Bulk modulus and density in crystals of three elements

We calculated the bulk modulus and density of 7 crystals of three elements. The method was PBEsol. The program was ABINIT. The results are collected in the table below.

```
crystal   structure  bulk modulus (GPa)  density (g/cm³)
LiHO            R3m                50.8              1.8
SrCaH4       P4/mmm                40.7              2.5
AlBP2         P-4m2               115.3              2.6
KAsS2          R-3m                50.3              3.3
ZnSnP2        I-42d                72.3              4.6
Lu2ZrB6        R-3m               207.3              8.8
Zr2TiOs3      P-3m1               236.3             13.7
```

The density and the bulk modulus tend to move together. Where the density is higher, the bulk modulus is usually higher too. A few crystals may not follow this. The trend has exceptions, and SrCaH4 and LiHO are one example. SrCaH4 has a higher density than LiHO (2.5 g/cm³ versus 1.8 g/cm³). Still, the bulk modulus of SrCaH4 is lower (40.7 GPa versus 50.8 GPa).